### Point defects in crystals that contain arsenic: maximum shift of a host atom and outward shift of the neighbours

Below are 15 point defects in crystals that contain arsenic with their maximum shift of a host atom and outward shift of the neighbours, all calculated with PET-OMat-S using UPET 0.3.1.

\begin{tabular}{lrrrr}
\hline
crystal & crystal structure & defect & max. shift of a host atom (Å) & mean outward shift of neighbours (Å) \\
\hline
GaAlAs2 & Cm & Al vacancy (site 2 of 3), cell of 23 atoms & 0.214 & -0.093 \\
Al2SbAs & P-4m2 & Al vacancy, cell of 31 atoms & 0.523 & -0.303 \\
Al3In3As5P & P3m1 & As-on-In antisite (site 3 of 3), cell of 36 atoms & 0.075 & -0.005 \\
SnAs & rock salt & Sn vacancy, cell of 31 atoms & 0.117 & 0.117 \\
Al6GaAs7 & R3m & Ga-on-Al antisite (site 2 of 6), cell of 42 atoms & 0.009 & 0.009 \\
Ga3As2P & Imm2 & P-on-Ga antisite (next to 3 As and 1 P), cell of 30 atoms & 0.048 & 0.006 \\
Al3InAs3P & Pm & Al vacancy (site 2 of 3), cell of 31 atoms & 0.949 & -0.335 \\
GaBAsP & P3m1 & P-on-B antisite, cell of 36 atoms & 0.364 & 0.283 \\
AlGa5As6 & R3 & Al vacancy, cell of 47 atoms & 0.252 & -0.247 \\
AlAs & I-4m2 & Al vacancy, +1.5\% biaxial strain in the (001) plane, cell of 31 atoms & 0.053 & -0.047 \\
Li2Mg3As2S & P4/mmm & Mg vacancy (6-fold site), cell of 31 atoms & 0.257 & 0.183 \\
AlGa2As3 & P3m1 & Ga-on-As antisite (next to 1 Al and 3 Ga), +3\% biaxial strain in the (0001) plane, cell of 24 atoms & 0.069 & 0.018 \\
CeZnAgAs2 & P3m1 & Ag-on-As antisite (4-fold site), cell of 30 atoms & 0.101 & 0.052 \\
GaInSbAs & Pmm2 & As-on-Sb antisite, cell of 32 atoms & 0.139 & -0.134 \\
CaMg2As2 & P-3m1 & Ca-on-Mg antisite, cell of 30 atoms & 0.125 & 0.113 \\
\hline
\end{tabular}

Here the outward shift of the neighbours does not follow the maximum shift of a host atom in any clear pattern.